Ionisation energy and band gap for sheets that contain tin

The following values are calculated, not measured: ionisation energy and band gap for 10 sheets that contain tin, obtained with optB86b-vdW in VASP 6.6.1. These values refer to structures relaxed beforehand with PBE+D3(BJ).

```
crystal,form,ionisation energy (eV),band gap (eV)
BaSnF4,2 layers,5.74,3.4
SnS2,single layer,6.87,1.5
PtSnS4,single layer,6.22,1.2
PtSnSe2S2,single layer,6.08,1.2
SnPbO2,4 layers,4.92,0.8
SnSeS,3 layers,6.21,0.7
SnO,3 layers,4.47,0.5
GeSn3Se8,2 layers,5.98,0.3
ZrSnS4,single layer,6.65,0.2
GeSnSe4,2 layers,5.86,0.0
```

Comparing the band gap with the ionisation energy across the table, no consistent relation emerges. SnO shows the lowest ionisation energy (4.47 eV), and SnS2 the highest (6.87 eV). For the 5 crystals that contain sulfur, the ionisation energy averages 6.41 eV. The remaining crystals average 5.39 eV.